**Density, Young's modulus, mean nearest-neighbour distance and transverse speed of sound for a set of crystals of space group P4mm**

For each of 16 crystals of space group P4mm the table gives density, Young's modulus, mean nearest-neighbour distance and transverse speed of sound from r2SCAN calculations run in the unnamed code.

| crystal | density (g/cm³) | Young's modulus (GPa) | mean nearest-neighbour distance (Å) | transverse speed of sound (km/s) |
|---|---|---|---|---|
| ZrTi2TaN4 | 8.38 | 420.6 | 2.11 | 4.47 |
| ZrTi2NbN4 | 6.62 | 418.5 | 2.11 | 5.02 |
| TaWSi2Ge2 | 10.64 | 381.2 | 2.66 | 3.91 |
| TiAlIrRu | 10.94 | 306.2 | 2.61 | 3.30 |
| Al3CoNiRu | 6.82 | 301.4 | 2.50 | 4.22 |
| AlCuIrRu | 12.17 | 272.7 | 2.53 | 2.93 |
| Al3CoNiPt | 8.74 | 216.2 | 2.50 | 3.07 |
| TiTaAlMo | 8.92 | 207.2 | 2.75 | 3.00 |
| Ta2SeSN2 | 10.37 | 175.9 | 2.32 | 2.50 |
| TaNbP2O10 | 4.90 | 174.0 | 1.60 | 3.73 |
| TaAlNiRu | 10.95 | 171.1 | 2.59 | 2.39 |
| TiTaAlRu | 9.33 | 167.8 | 2.70 | 2.61 |
| HfTiPb2O6 | 9.02 | 133.8 | 2.04 | 2.37 |
| TiAlAg2 | 7.29 | 125.0 | 2.80 | 2.55 |
| Zr2Ti2CuAg | 6.82 | 115.4 | 2.80 | 2.52 |
| Th2BrN2Cl | 8.14 | 97.6 | 2.66 | 2.19 |

The highest Young's modulus belongs to ZrTi2TaN4, at 420.6 GPa, and the lowest Young's modulus to Th2BrN2Cl, at 97.6 GPa. Sorting by Young's modulus roughly sorts by transverse speed of sound as well, with higher transverse speeds of sound mostly among crystals of higher Young's modulus.

An exception: AlCuIrRu has a higher Young's modulus than TaNbP2O10 (272.7 GPa against 174.0 GPa), yet its transverse speed of sound is lower (2.93 km/s against 3.73 km/s). Mean Young's modulus: 318.2 GPa for the 3 crystals that contain zirconium, 210.0 GPa for the remaining ones.